**Table of mean nearest-neighbour distance, formation energy and density for crystals that contain lead**

The table lists the mean nearest-neighbour distance, formation energy and density of 10 crystals that contain lead, calculated with r2SCAN in the unnamed plane-wave code. Unlike the other columns, the mean atomic mass is not calculated but taken from the formula.

| crystal | structure | mean atomic mass (u) | mean nearest-neighbour distance (Å) | formation energy (eV/atom) | density (g/cm³) |
|---|---|---|---|---|---|
| Sr2NbPbO6 | P4mm | 57 | 2.1467 | -2.5036 | 6.2 |
| CdCuPb2O4 | P4/mmm | 82 | 2.1027 | -0.8626 | 8.3 |
| SiPbP2 | I-42d | 74 | 2.4282 | -0.0689 | 5.4 |
| BePbS2 | I4/mcm | 70 | 2.3922 | -0.7062 | 6.0 |
| Ti12TlSnPb2 | P-6m2 | 82 | 2.9142 | -0.1541 | 7.5 |
| CaZr2PbO6 | I-42m | 53 | 2.1839 | -3.1120 | 6.4 |
| Ca4Mg3Ge4Pb | P-43m | 61 | 2.9369 | -0.4888 | 3.8 |
| SnPb6Se7 | R-3m | 137 | 3.0725 | -0.6419 | 7.8 |
| LaTiAlPbO6 | F-43m | 52 | 2.0757 | -3.0529 | 7.5 |
| GeSnPb6 | P-42m | 179 | 2.8623 | 0.1848 | 7.7 |

SnPb6Se7 has the largest mean nearest-neighbour distance in the set, 3.0725 Å, while LaTiAlPbO6 has the smallest mean nearest-neighbour distance, 2.0757 Å. The formation energy and the mean nearest-neighbour distance tend to rise together across the table. Compared with SnPb6Se7, SiPbP2 goes against the tendency. Its formation energy is higher (-0.0689 eV/atom against -0.6419 eV/atom), but its mean nearest-neighbour distance is smaller (2.4282 Å against 3.0725 Å). A similar exception appears for CdCuPb2O4 relative to CaZr2PbO6. Its formation energy is higher (-0.8626 eV/atom against -3.1120 eV/atom), while its mean nearest-neighbour distance is smaller (2.1027 Å against 2.1839 Å).